The table lists the density, Debye temperature and Young's modulus of 6 crystals of space group C2/m, as calculated with PET-OMAD-S in UPET.

| crystal | density (g/cm³) | elastic Debye temperature (K) | Young's modulus (GPa) |
|---|---|---|---|
| TiMo5N6 | 8.703 | 746.73 | 505 |
| ZrMo5N6 | 8.941 | 695.37 | 466 |
| HfMo5N6 | 10.169 | 657.23 | 471 |
| Zr6C5 | 6.553 | 600.89 | 302 |
| Ta3Mo4 | 13.561 | 320.70 | 215 |
| CaAs3 | 4.943 | 275.71 | 68 |

A tendency is seen for the Debye temperature to be higher in crystals whose Young's modulus is higher. HfMo5N6 does not follow this tendency. Compared with ZrMo5N6, it has the higher Young's modulus (471 GPa against 466 GPa), but the lower Debye temperature (657.23 K against 695.37 K). The Debye temperature ranges from 275.71 K for CaAs3 to 746.73 K for TiMo5N6. The Debye temperature falls steadily in the series TiMo5N6 746.73 K, ZrMo5N6 695.37 K, HfMo5N6 657.23 K, in which a single element is replaced by the next one down its group. The mean Debye temperature is 699.78 K for the 3 crystals that contain nitrogen and 399.10 K for all others in the table.